## Minimum direct gaps of crystals of space group P-4m2 that contain sulfur

Calculations with r2SCAN in VASP 6.6.1 give the minimum direct gaps of 8 crystals of space group P-4m2 that contain sulfur, collected in the table below. Structural relaxation was done beforehand, with PBE. No calculation was needed for the mean atomic mass, which the formula determines.

```
crystal     minimum direct gap (eV)  mean atomic mass (u)
Cd2TeS                         0.86                  96.1
Cd2SeS                         1.15                  84.0
Cd4Te3S                        0.96                 108.1
Zn3CdTe2S2                     1.27                  78.5
ZrTiS4                         0.59                  44.6
YNbS2O2                        0.40                  46.3
Zr2HfTiS8                      0.60                  55.4
Mg2SeS                         3.37                  39.9
```

Looking at minimum direct gap alone, Mg2SeS leads with 3.37 eV, and YNbS2O2 trails with 0.40 eV. Set side by side, the minimum direct gaps and mean atomic masses in the table do not follow each other in any obvious way. Whether all of these crystals can be made is a question such calculations do not answer, and a few exist only on paper.